Each row of the table is one of 12 crystals that contain hafnium, with its Fermi velocity and formation energy as obtained from r2SCAN+SOC calculations in the unnamed code.

```
crystal          mean Fermi velocity (×10⁵ m/s)  formation energy (eV/atom)
ZrHfN2 (R-3m)                              8.49                       -1.92
HfTaCN (R3m)                               7.72                       -1.26
LaHfN2 (R-3m)                              7.16                       -1.78
HfTiN2 (R-3m)                              6.42                       -1.89
Hf2AlC (R-3m)                              5.94                       -0.76
YHfC2 (R-3m)                               5.93                       -0.65
Hf2Ag (I4/mmm)                             4.79                       -0.11
ZrHf2N (Cmmm)                              4.20                       -1.05
HfTa (Cmmm)                                4.05                        0.19
Hf2NbN (Cmmm)                              3.87                       -0.87
Hf2TiN (Cmmm)                              3.14                       -0.90
HfTaCu2 (P-6m2)                            2.93                        0.31
```

Looking at the formation energy column, HfTaCu2 comes out on top with 0.31 eV/atom and ZrHfN2 at the bottom with -1.92 eV/atom. In this table, a higher formation energy mostly goes along with a lower Fermi velocity. Hf2TiN and Hf2Ag are one counterexample. The formation energy of Hf2Ag (-0.11 eV/atom) is higher than that of Hf2TiN (-0.90 eV/atom), but the Fermi velocity of Hf2Ag (4.79 ×10⁵ m/s) is higher than that of Hf2TiN (3.14 ×10⁵ m/s). Taken together, the 7 crystals in the table that contain nitrogen have a mean formation energy of -1.38 eV/atom. For the other crystals, the mean is -0.20 eV/atom.